For 9 crystals that contain arsenic, we worked out the shear modulus, transverse speed of sound and density. The method was PET-OMat-S+D3(BJ), and the program was UPET. The table shows the values.

| crystal | structure | shear modulus (GPa) | transverse speed of sound (km/s) | density (g/cm³) |
|---|---|---|---|---|
| Al4AsP3 | P-43m | 45.05 | 4.05 | 2.746 |
| AlGa2As3 | Cm | 39.95 | 2.91 | 4.730 |
| Al3In2AsP4 | R3m | 36.84 | 3.15 | 3.718 |
| Ga2InAs3 | P3m1 | 30.79 | 2.40 | 5.341 |
| In5As4P | Cm | 26.29 | 2.21 | 5.374 |
| InAs | zinc blende | 25.71 | 2.16 | 5.508 |
| Cd2AsP3 | C2 | 21.83 | 2.13 | 4.810 |
| AlIn3Sb3As | R3m | 21.80 | 2.03 | 5.305 |
| In4CuAgAs2Te4 | C222 | 17.59 | 1.73 | 5.855 |

- Of all the crystals, In4CuAgAs2Te4 has the highest density (5.855 g/cm³). Al4AsP3 has the lowest density (2.746 g/cm³).
- In most cases, a higher density goes with a lower transverse speed of sound. There may be exceptions.
- Ga2InAs3 does not fit the trend when compared with Cd2AsP3. It has the higher density of the two (5.341 g/cm³ and 4.810 g/cm³). However, its transverse speed of sound is higher (2.40 km/s and 2.13 km/s).
- In5As4P and AlIn3Sb3As are also an exception. In5As4P has the higher density (5.374 g/cm³ against 5.305 g/cm³), but its transverse speed of sound is higher (2.21 km/s against 2.03 km/s).
- 4 crystals in the table contain aluminium. Their mean density is 4.125 g/cm³. The other crystals have a mean density of 5.378 g/cm³.

Not all of these crystals may be possible to make. Calculations like these cannot tell. Some exist only on paper.